The table below gives the calculated mean nearest-neighbour distance, density of states near the Fermi level, layer spacing and energy above the bulk of 10 sheets that contain titanium, obtained with r2SCAN+D3(BJ) in VASP 6.6.1.

```
crystal         form  mean nearest-neighbour distance (Å)  DOS within 0.2 eV of the Fermi level (states/eV per atom)  layer spacing (Å)  energy above the bulk (J/m²)
TiSnSe2S2   2 layers                               2.5109                                                       0.19             6.0528                           0.3
TiSeS       2 layers                               2.4583                                                       0.20             5.9278                           0.4
TiTaSnS6    2 layers                               2.4301                                                       0.20             5.7851                           0.4
TiSe2       4 layers                               2.5467                                                       0.22             6.0594                           0.4
HfTiTe2Se2  2 layers                               2.6548                                                       0.26             6.4852                           0.4
TiTe2       2 layers                               2.7641                                                       0.39             6.6721                           0.4
Ti2PTe2     2 layers                               2.5921                                                       0.40             9.6523                           0.4
TiClO       2 layers                               2.1226                                                       0.51             7.5730                           0.3
TiNbSe      2 layers                               2.6509                                                       0.57             9.7702                           0.7
TiMoTe4     2 layers                               2.7334                                                       0.60             6.7116                           0.6
```

TiMoTe4 has the highest density of states near the Fermi level in the table (0.60 states/eV per atom), and TiSnSe2S2 the lowest density of states near the Fermi level (0.19 states/eV per atom). Crystals with a larger layer spacing tend to have a higher density of states near the Fermi level as well. Compare Ti2PTe2 and TiMoTe4: 9.6523 Å against 6.7116 Å for the layer spacing, but 0.40 states/eV per atom against 0.60 states/eV per atom for the density of states near the Fermi level, so the density of states near the Fermi level of Ti2PTe2 is lower despite its larger layer spacing. Splitting the table, the 3 crystals that contain sulfur give a mean density of states near the Fermi level of 0.20 states/eV per atom, the remainder 0.42 states/eV per atom. The layer spacing hardly separates TiTe2 (6.6721 Å) from TiMoTe4 (6.7116 Å), yet their densities of states near the Fermi level are 0.39 states/eV per atom and 0.60 states/eV per atom.